# Crystals that contain copper: Fermi velocity and volume per atom

Collected here are 10 crystals that contain copper together with their Fermi velocity and volume per atom, as calculated in VASP with PBEsol.

```
crystal                mean Fermi velocity (×10⁵ m/s)  volume per atom (Å³)
NiCu (P-3m1)                                    2.613                10.839
AlNi2Cu (P4/mmm)                                4.628                11.160
VCu2 (Immm)                                     2.568                11.839
NiCuRu2 (Pmmm)                                  3.345                12.212
CuPbO2 (P4/mmm)                                 4.577                13.459
CuAgPt (P3m1)                                   8.479                14.359
NbCu (WC type)                                  5.116                14.821
FeCuSbAs (P3m1)                                 3.552                16.054
LaInCu2 (Heusler)                               5.409                19.445
InCuAu (half-Heusler)                          10.957                19.585
```

The largest volume per atom belongs to InCuAu (19.585 Å³) and the smallest to NiCu (10.839 Å³). The Fermi velocity and the volume per atom largely go together: a higher Fermi velocity usually comes with a larger volume per atom.

AlNi2Cu and NiCuRu2 provide a counterexample. The Fermi velocity of AlNi2Cu is higher (4.628 ×10⁵ m/s against 3.345 ×10⁵ m/s), but the volume per atom of AlNi2Cu is smaller (11.160 Å³ against 12.212 Å³). Among the crystals, 3 contain nickel. Their volume per atom averages 11.404 Å³, while that of the others averages 15.652 Å³.